Calculations with PBEsol in VASP give the volume per atom and density of states near the Fermi level of the 9 crystals that contain germanium shown in the table.

```
crystal,structure,volume per atom (Å³),DOS within 0.2 eV of the Fermi level (states/eV per atom)
GaGePbH,P3m1,18.3,0.145
Ge3Pb,P6_3mc,26.9,0.196
CoNiGe2,Pmn2_1,12.9,0.368
La2PtGeO6,R-3,12.6,0.448
LaRu2Ge2,I4/mmm,18.3,0.464
Ti3WSi2Ge2,Pmm2,15.0,0.499
Pd2Ge,P6_3/mmc,14.6,0.513
AuPd2Ge,Heusler,15.4,0.568
NbGeSnC,P3m1,18.2,0.650
```

The density of states near the Fermi level is highest for NbGeSnC and lowest for GaGePbH, at 0.650 states/eV per atom and 0.145 states/eV per atom respectively. Knowing the volume per atom of a crystal in this table says little about its density of states near the Fermi level.